# Calculated minimum optical phonon frequency, shear modulus, volume per atom and Debye temperature of crystals of three elements

Here we look at 16 crystals of three elements. For each one, the table gives the minimum optical phonon frequency, shear modulus, volume per atom and Debye temperature, calculated with PET-OMAD-S using UPET 0.3.1.

```
crystal,min. optical phonon at Γ (cm⁻¹),shear modulus (GPa),volume per atom (Å³),elastic Debye temperature (K)
Pd2TeSe (P-6m2),84.44,14,19.5,156.6
In5Sb4P (R3m),26.23,20,32.6,199.1
Lu2ZnS4 (spinel),49.15,25,21.8,248.2
Ge8TeSe7 (C2/m),-84.99,32,22.0,274.6
YAuPb (half-Heusler),112.02,33,25.5,199.9
ScAlPd2 (Heusler),95.68,35,15.7,288.3
Zr3Nb2Al3 (P6_3/mcm),48.40,44,18.8,342.5
YOF (R-3m),132.29,62,12.9,483.6
ZrMoSi2 (Pmmm),-150.21,69,15.7,436.8
Hf3Ti2Si3 (P6_3/mcm),67.23,76,16.7,379.1
TaSiC2 (R3m),139.49,89,12.2,483.5
AgIrRu2 (Pmm2),42.63,96,14.2,353.1
ScB2C2 (P4/mbm),167.55,118,8.9,940.5
AgIrRu2 (Pmmm),117.61,119,14.3,389.9
HfMo2Si6 (C222),132.15,119,14.0,560.6
Zr3VC4 (Cmmm),139.61,165,11.7,723.4
```

Crystals with a higher minimum optical phonon frequency mostly have a smaller volume per atom. Here is one case that does not fit: the minimum optical phonon frequency is 112.02 cm⁻¹ for YAuPb and -150.21 cm⁻¹ for ZrMoSi2, while the volume per atom is 25.5 Å³ for YAuPb and 15.7 Å³ for ZrMoSi2, so YAuPb has the larger volume per atom of the two. A further exception shows up when we compare Pd2TeSe with AgIrRu2 (Pmm2). Even though Pd2TeSe has the higher minimum optical phonon frequency of the two (84.44 cm⁻¹ versus 42.63 cm⁻¹), the volume per atom of Pd2TeSe is larger, with 19.5 Å³ while AgIrRu2 (Pmm2) reaches 14.2 Å³. The 3 crystals that contain carbon have a mean minimum optical phonon frequency of 148.88 cm⁻¹. For the others, the mean is 51.74 cm⁻¹. A quick word on reading this table: a negative phonon frequency here stands for an imaginary frequency. It tells us that the structure is not stable in this form.